Calculated elastic constant C11, elastic constant C12, shear modulus and elastic constant C44 of crystals that contain gold

The table lists elastic constant C11, elastic constant C12, shear modulus and elastic constant C44 for 10 crystals that contain gold. All values were calculated with EAM in LAMMPS 22 Jul 2025.

```
crystal,structure,C11 (GPa),C12 (GPa),shear modulus (GPa),C44 (GPa)
CoAu3,Cu3Au type,212.38,163.47,42.45,61.4
FeAu3,Cu3Au type,218.08,162.00,46.67,65.7
Ni2AuPd,I-4m2,163.05,138.24,36.05,57.3
Co3Au5,P4mm,235.32,137.43,38.63,62.0
AgAu4,R-3m,203.63,131.99,29.66,25.2
Ag2Au5,R-3m,204.25,129.27,30.86,25.9
Cu7Au,P-6m2,154.56,110.58,27.90,19.5
Ag6Au7,R-3m,168.96,110.10,23.00,12.7
AgAu,P4/mmm,211.42,94.95,34.50,48.9
Ag3Au,P4/mmm,173.56,69.35,32.26,47.3
```

The shear modulus ranges from 23.00 GPa for Ag6Au7 to 46.67 GPa for FeAu3. A tendency is seen: as the elastic constant C44 rises, the shear modulus mostly rises with it. Against this trend, the shear modulus of Co3Au5 (38.63 GPa) is lower than that of CoAu3 (42.45 GPa), even though the elastic constant C44 of Co3Au5 (62.0 GPa) is higher than that of CoAu3 (61.4 GPa). A mean shear modulus of 30.06 GPa is found for the 5 crystals that contain silver, against 38.34 GPa for the rest.